Gathered in the table are 6 crystals that contain tin, together with their refractive index and static permittivity as calculated with VASP using PBEsol.

| crystal | structure | long-wavelength refractive index | static relative permittivity |
|---|---|---|---|
| BaNaNbSnO6 | F-43m | 2.2 | 46 |
| BaSrZrSnO6 | F-43m | 2.1 | 83 |
| GeSnO4 | Pmma | 2.0 | 14 |
| TiSi2SnO8 | Immm | 2.2 | 21 |
| CaAl2SnO6 | R-3 | 1.8 | 9 |
| SiGeSn2O8 | Pm | 2.1 | 14 |

Taken together, the entries show the static permittivity growing with the refractive index in most cases, so that a higher refractive index mostly goes with a higher static permittivity. One departure from the trend concerns TiSi2SnO8 and BaSrZrSnO6. Although the refractive index of TiSi2SnO8 is higher, at 2.2 compared with 2.1, its static permittivity is lower, 21 against 83.